For 10 crystals that contain gallium we ran LDA calculations in GPAW 26.7.0. The table shows the resulting band gap and density.

| crystal | structure | band gap (eV) | density (g/cm³) |
|---|---|---|---|
| NbVGa6 | C2/m | 0.000 | 8.032 |
| Al2GaAs3 | I-4m2 | 1.254 | 4.311 |
| GaN | P4_2/mnm | 1.957 | 5.764 |
| GaSiGe2 | P-1 | 0.000 | 5.904 |
| LiGa2Rh | Heusler | 0.000 | 7.882 |
| GaAl3N4 | P-43m | 3.396 | 4.048 |
| AlGa2InAs4 | Cm | 0.480 | 5.135 |
| MnGaSn | P4/nmm | 0.000 | 8.323 |
| ScGaCu2 | Heusler | 0.000 | 7.319 |
| GaAu | P4/nmm | 0.000 | 13.241 |

On the whole, a larger band gap goes with a lower density in this table. Expect some exceptions. Not every pair follows this. For GaN the band gap is 1.957 eV and the density is 5.764 g/cm³. For Al2GaAs3 they are 1.254 eV and 4.311 g/cm³. So the larger band gap here comes with the higher density. Taking only the 3 crystals that contain aluminium, the mean density comes to 4.498 g/cm³. The rest of the table gives 8.066 g/cm³.